### Density of states near the Fermi level and substitution energy computed for a set of point defects in crystals that contain phosphorus

The table lists the density of states near the Fermi level and substitution energy of 10 point defects in crystals that contain phosphorus, calculated with PBE in VASP.

```
crystal    crystal structure                                                                defect  DOS within 0.4 eV of the Fermi level (states/eV per atom)  substitution energy (eV)
Mo4BP2C                P-3m1                                            Cl-doped, cell of 32 atoms                                                      0.630                       1.0
Sc5PN4                  R-3m                                             S-doped, cell of 40 atoms                                                      0.176                       1.1
Ga3AsPN                 P3m1                                             S-doped, cell of 24 atoms                                                      0.086                      -0.3
Li2Fe2AsP               P4mm                                            Se-doped, cell of 24 atoms                                                      0.538                       0.4
MoP                  WC type  As-doped, −0.8% biaxial strain in the (0001) plane, cell of 36 atoms                                                      0.395                       1.1
GaInP2                  R-3m                                             O-doped, cell of 28 atoms                                                      0.398                      -2.5
InPt5P                P4/mmm                                            Ag-doped, cell of 28 atoms                                                      0.326                       1.5
BaPtP                  P2_13                                             K-doped, cell of 24 atoms                                                      0.396                       1.3
Cs2TiPS                 Pmmm                                            Si-doped, cell of 25 atoms                                                      0.610                       1.2
Al2AsP                 P-3m1                                            Ge-doped, cell of 48 atoms                                                      0.221                       1.3
```

The substitution energy ranges from -2.5 eV for O-doped GaInP2 to 1.5 eV for Ag-doped InPt5P. Within this table, the density of states near the Fermi level cannot be read from the substitution energy. Every defect carries no charge. The reference for exchanged atoms is the pure elements.